For 9 sheets that contain platinum we computed the layer spacing and mean nearest-neighbour distance with PET-MAD-S 1.6+D3(BJ) in UPET 0.3.1, and the results are collected in the table.

| crystal | form | layer spacing (Å) | mean nearest-neighbour distance (Å) |
|---|---|---|---|
| ZrPtSn2Se8 | 2 layers | 6.1155 | 2.61 |
| Hf4PtSe2S8 | 2 layers | 5.9535 | 2.51 |
| ZrPtSe2S2 | 2 layers | 5.9234 | 2.48 |
| HfPtSe2S2 | 2 layers | 5.9126 | 2.48 |
| TiPt2Se4S2 | 2 layers | 5.7627 | 2.44 |
| Pt2SnSe4S2 | 2 layers | 5.6396 | 2.47 |
| PtSnS4 | 4 layers | 5.4936 | 2.42 |
| PdPt3S8 | 2 layers | 5.3286 | 2.39 |
| PtO2 | 3 layers | 4.0868 | 2.03 |

In the mean nearest-neighbour distance column the two ends are ZrPtSn2Se8 and PtO2: ZrPtSn2Se8 has the largest mean nearest-neighbour distance with 2.61 Å, and PtO2 the smallest mean nearest-neighbour distance with 2.03 Å. A larger layer spacing is usually found in the crystals with a larger mean nearest-neighbour distance, although not in every case. The tendency does not hold for Pt2SnSe4S2 and TiPt2Se4S2. The mean nearest-neighbour distance of Pt2SnSe4S2 is larger, 2.47 Å compared with 2.44 Å, but its layer spacing, 5.6396 Å, is smaller than that of TiPt2Se4S2, 5.7627 Å.